Computed band gaps across crystals that contain niobium

For 12 crystals that contain niobium, the band gaps were calculated with revPBE using ABINIT 10.8.3, and the results are collected in the following table. Structural relaxation had already been done with PBE, and the calculations use those structures. Derived from the formula alone, the mean atomic mass is not a calculated result.

```
crystal      structure  mean atomic mass (u)  band gap (eV)
LiNbO3             R3c                  29.6            3.5
NaNbO3             R3c                  32.8            2.9
NbInPb2O6         Amm2                  71.8            2.7
KNbO3              R3m                  36.0            2.5
Na2TaNbO6        Fm-3m                  41.6            2.0
Na2TaNbO6         P4mm                  41.6            1.8
Na2TaNbO6       P4/mmm                  41.6            1.7
TaNbO5            I4mm                  50.6            1.4
Nb3S4           P6_3/m                  58.1            0.0
NbCr2      cubic Laves                  65.6            0.0
NbW3O8            P2/m                  64.4            0.0
ZrNbN2          P4/mmm                  53.0            0.0
```

- The 9 crystals that contain oxygen have a mean band gap of 2.1 eV, the others one of 0.0 eV.
- On the whole, a higher mean atomic mass goes with a smaller band gap in this table.
- An exception to the tendency is found in NbInPb2O6 and TaNbO5, where the mean atomic mass is higher for NbInPb2O6 (71.8 u versus 50.6 u) while the band gap of NbInPb2O6 is larger (2.7 eV versus 1.4 eV).